### Point defects in crystals that contain gallium and their distance to the site's neighbours and change in volume per atom

The table below lists distance to the site's neighbours and change in volume per atom for 11 point defects in crystals that contain gallium, all calculated with MACE-MPA-0 in MACE 0.3.16.

| crystal | crystal structure | defect | mean distance to neighbours (Å) | change in volume (%) |
|---|---|---|---|---|
| Al2GaIn2N5 | R3m | Mg-doped, cell of 30 atoms | 2.0640 | -1.49 |
| Ga2InBi3 | P3m1 | 25% Sn | 3.0073 | 4.87 |
| Ga2InAs2P | P3m1 | 12.5% Si | 2.3957 | -0.67 |
| AlGa7N8 | P3m1 | 4.17% C | 1.9585 | 0.35 |
| GaInO3 | C2/m | Sn-doped, cell of 30 atoms | 2.0024 | 2.27 |
| Ga4AsP3 | P3m1 | Se-doped, cell of 32 atoms | 2.5495 | -0.06 |
| Al2GaCo3 | P4/mmm | Cu-doped, cell of 24 atoms | 2.4890 | -0.39 |
| GaCo | CsCl type | Ir-doped, cell of 32 atoms | 2.5699 | 1.45 |
| GaN | wurtzite | Fe-doped, cell of 48 atoms | 2.0118 | 0.47 |
| GaAs | wurtzite | 25% Fe | 2.3997 | -3.68 |
| Ga4SbAsP2 | R3m | Si-doped, cell of 32 atoms | 2.3773 | -0.50 |

No clear relation between change in volume per atom and distance to the site's neighbours appears in this table. Among the 3 crystals that contain nitrogen, the distance to the site's neighbours averages 2.0114 Å. The remaining crystals average 2.4739 Å. Between AlGa7N8 with 4.17% C, at 1.9585 Å, and Ga2InBi3 with 25% Sn, at 3.0073 Å, lie all other distances to the site's neighbours of the table.